**Table of band gap and effective hole mass for crystals that contain gallium**

For 11 crystals that contain gallium I calculated the band gap and effective hole mass with LDA, using CP2K 2026.2, and collected the results below. The geometries used here were relaxed with PBEsol first. The mean atomic mass column isn't a calculated result. It follows directly from the formula.

<table>
<tr><th>crystal</th><th>structure</th><th>band gap (eV)</th><th>hole mass (mₑ)</th><th>mean atomic mass (u)</th></tr>
<tr><td>Al6GaN7</td><td>R3m</td><td>2.8</td><td>0.8</td><td>23.55</td></tr>
<tr><td>GaPO4</td><td>C222_1</td><td>4.4</td><td>3.4</td><td>27.45</td></tr>
<tr><td>ScAl2GaN4</td><td>P-42m</td><td>3.0</td><td>2.6</td><td>28.08</td></tr>
<tr><td>GaAlN2</td><td>Pmc2_1</td><td>3.0</td><td>0.6</td><td>31.18</td></tr>
<tr><td>ScGaO3</td><td>R3c</td><td>3.8</td><td>1.9</td><td>32.54</td></tr>
<tr><td>Sc2GaN3</td><td>P-3m1</td><td>0.7</td><td>0.6</td><td>33.61</td></tr>
<tr><td>Al2GaP3</td><td>C222</td><td>1.5</td><td>0.3</td><td>36.10</td></tr>
<tr><td>Ga2O3</td><td>R-3c</td><td>2.6</td><td>1.4</td><td>37.49</td></tr>
<tr><td>Al3Ga2In2P7</td><td>I-4m2</td><td>1.5</td><td>0.2</td><td>47.63</td></tr>
<tr><td>AlGa2AsP2</td><td>Cm</td><td>1.4</td><td>0.2</td><td>50.55</td></tr>
<tr><td>Ga5As2P3</td><td>R3m</td><td>0.9</td><td>0.1</td><td>59.14</td></tr>
</table>

The band gap runs from 0.7 eV for Sc2GaN3 up to 4.4 eV for GaPO4. As a rule, though with exceptions, the effective hole mass is larger where the band gap is larger.

Compare Al3Ga2In2P7 and Sc2GaN3: Al3Ga2In2P7 has a band gap of 1.5 eV and Sc2GaN3 one of 0.7 eV, so Al3Ga2In2P7 has the larger band gap. Its effective hole mass is smaller, though: 0.2 mₑ for Al3Ga2In2P7, 0.6 mₑ for Sc2GaN3. The 3 crystals that contain oxygen have a mean band gap of 3.6 eV, the others one of 1.8 eV.